### Calculated mean nearest-neighbour distance and density for crystals that contain lutetium

Using MACE 0.3.16 with MACE-MPA-0, mean nearest-neighbour distance and density were calculated for 18 crystals that contain lutetium. The table gives the results. Unlike the other columns, the mean atomic mass needs no calculation, only the formula.

\begin{tabular}{lrrrr}
\hline
crystal & structure & mean nearest-neighbour distance (Å) & density (g/cm³) & mean atomic mass (u) \\
\hline
LaLu3Al4O12 & Im-3m & 2.00 & 7.910 & 48 \\
CsLuTi2O6 & Amm2 & 2.01 & 6.331 & 50 \\
La6LuSc & Pmm2 & 3.57 & 6.340 & 132 \\
LuScO3 & R3 & 2.10 & 6.988 & 54 \\
Lu4NbAlO10 & Cc & 1.94 & 7.140 & 61 \\
KLuF4 & R-3m & 2.27 & 5.078 & 48 \\
Lu2MgTiO6 & P4/mmm & 2.03 & 7.650 & 52 \\
LuAl2 & cubic Laves & 2.90 & 6.544 & 76 \\
Lu2Ga8Co & P4/mmm & 2.73 & 8.294 & 88 \\
LuCd & CsCl type & 3.18 & 9.637 & 144 \\
Lu2SiGeO7 & Cm & 1.78 & 6.426 & 51 \\
LuYAl2O6 & Fm-3m & 1.99 & 6.871 & 41 \\
LuTaO4 & Pnc2 & 1.98 & 9.133 & 70 \\
CsLuS2 & R-3m & 2.92 & 5.475 & 93 \\
LuTaO4 & P2/c & 1.98 & 9.204 & 70 \\
LuAl3C3 & P6\_3/mmc & 2.08 & 5.725 & 42 \\
RbLuSe2 & R-3m & 3.00 & 5.781 & 105 \\
LuY & R-3m & 3.52 & 7.114 & 132 \\
\hline
\end{tabular}

The mean atomic mass mostly follows the mean nearest-neighbour distance: the larger the one, the higher the other, with some exceptions. KLuF4 and LuTaO4 (Pnc2) go against this: KLuF4 has the larger mean nearest-neighbour distance (2.27 Å against 1.98 Å), yet its mean atomic mass is lower, 48 u against 70 u. Likewise for LuAl3C3 against Lu4NbAlO10: the mean nearest-neighbour distance of LuAl3C3 is larger, 2.08 Å against 1.94 Å, yet its mean atomic mass is lower, 42 u against 61 u. Of all entries, La6LuSc has the largest mean nearest-neighbour distance (3.57 Å) and Lu2SiGeO7 the smallest (1.78 Å).